Calculations with r2SCAN+D3(BJ) in the unnamed plane-wave code supplied the defect formation energy, outward shift of the neighbours, maximum gap near the Fermi level and maximum shift of a host atom of the 10 point defects in crystals that contain antimony shown in the table.

```
crystal       crystal structure                                                       defect  defect formation energy (eV)  mean outward shift of neighbours (Å)  max. gap near the Fermi level (eV)  max. shift of a host atom (Å)
Bi3Sb3Te5Se4                 Cm  Te-on-Se antisite (next to 1 Bi and 2 Sb), cell of 30 atoms                           0.2                                   0.0                               0.449                            0.0
Bi3SbTe6                     Pm                   Bi vacancy (site 3 of 3), cell of 29 atoms                           2.3                                   0.0                               0.411                            0.7
Sb2Se3                     Pnma                   Sb vacancy (6-fold site), cell of 39 atoms                           3.0                                  -0.1                               0.947                            0.4
Al4GaSbAs4                  R3m            Ga-on-Al antisite (site 3 of 4), cell of 40 atoms                           0.3                                   0.0                               0.743                            0.0
BiSb3Te5Se                  R3m            Sb-on-Te antisite (site 3 of 5), cell of 30 atoms                           0.9                                  -0.1                               0.516                            0.2
BiSb5Te6Se3                  Cm                   Te vacancy (site 5 of 6), cell of 44 atoms                           1.7                                  -0.2                               0.351                            0.4
BiSb5Te9                     Cm            Bi-on-Sb antisite (site 4 of 5), cell of 30 atoms                          -0.3                                   0.1                               0.374                            0.1
BiSb3Te6                     Cm                   Te vacancy (site 5 of 6), cell of 29 atoms                           1.6                                  -0.2                               0.494                            0.6
Bi2Sb4Te9                    Cm                   Bi vacancy (site 2 of 2), cell of 29 atoms                           2.0                                   0.0                               0.282                            0.6
Sb6Te4Se4S                   Cm                   Se vacancy (3-fold site), cell of 29 atoms                           1.5                                  -0.2                               0.631                            0.6
```

Crystals with a larger maximum shift of a host atom generally have a higher defect formation energy as well. Take the Te vacancy in BiSb3Te6 and the Sb vacancy in Sb2Se3. The maximum shift of a host atom of the Te vacancy in BiSb3Te6 is larger, 0.6 Å against 0.4 Å, but its defect formation energy, 1.6 eV, is lower than that of the Sb vacancy in Sb2Se3, 3.0 eV. Among the crystals listed, the Sb vacancy in Sb2Se3 has the highest defect formation energy, at 3.0 eV, and the Bi-on-Sb antisite in BiSb5Te9 the lowest defect formation energy, at -0.3 eV.